Crystals of space group P6_3cm compared by band gap on the k-point mesh and lattice parameter a

For this exercise we calculated the band gap on the k-point mesh and lattice parameter a of 10 crystals of space group P6_3cm with PBE+U, using VASP, and collected the results in the table. Gaps under 0.1 eV are given as zero.

| crystal | gap on the k-point mesh (eV) | a (Å) |
|---|---|---|
| Cs2Rb6VO6 | 0.00 | 7.30 |
| Gd2InRu | 0.00 | 8.37 |
| Na8MnO6 | 0.81 | 6.34 |
| La2YCr3O9 | 1.08 | 6.30 |
| Na2Li6MnO6 | 1.08 | 5.96 |
| LuMnO3 | 1.28 | 6.08 |
| LuSc2Mn3O9 | 1.32 | 5.96 |
| K8CrO6 | 1.64 | 7.08 |
| Na3Li5CrO6 | 2.22 | 5.76 |
| Li8CrO6 | 2.29 | 5.55 |

The lattice parameter a ranges from 5.55 Å for Li8CrO6 to 8.37 Å for Gd2InRu. Crystals with a larger band gap on the k-point mesh mostly have a smaller lattice parameter a, although this is a tendency rather than a strict rule.

Compare K8CrO6 with Na2Li6MnO6. Although K8CrO6 has the larger band gap on the k-point mesh of the two (1.64 eV against 1.08 eV), its lattice parameter a of 7.08 Å is larger than the 5.96 Å of Na2Li6MnO6. Split the table into the 3 crystals that contain lithium and the rest. The mean lattice parameter a is 5.76 Å in the first group and 6.78 Å in the second.